# Fermi velocity and lattice parameter a across crystals of the CsCl type

Here are the Fermi velocity and lattice parameter a of 9 crystals of the CsCl type, as obtained from PBE+D3(BJ) calculations with GPAW.

```
crystal  mean Fermi velocity (×10⁵ m/s)  a (Å)
ZnAg                               14.1   3.12
CdAg                               14.6   3.32
LuAu                                7.3   3.49
AlSn                               13.5   3.51
LuAg                                6.3   3.52
LuHg                                5.4   3.61
LuMg                                3.7   3.67
LaMg                                3.8   3.90
BiI                                 8.1   3.98
```

The lattice parameter a ranges from 3.12 Å for ZnAg up to 3.98 Å for BiI. The lattice parameter a and the Fermi velocity tend to move in opposite directions in this table. BiI has a larger lattice parameter a than LuHg (3.98 Å vs. 3.61 Å), yet the Fermi velocity of BiI is higher: 8.1 ×10⁵ m/s vs. 5.4 ×10⁵ m/s.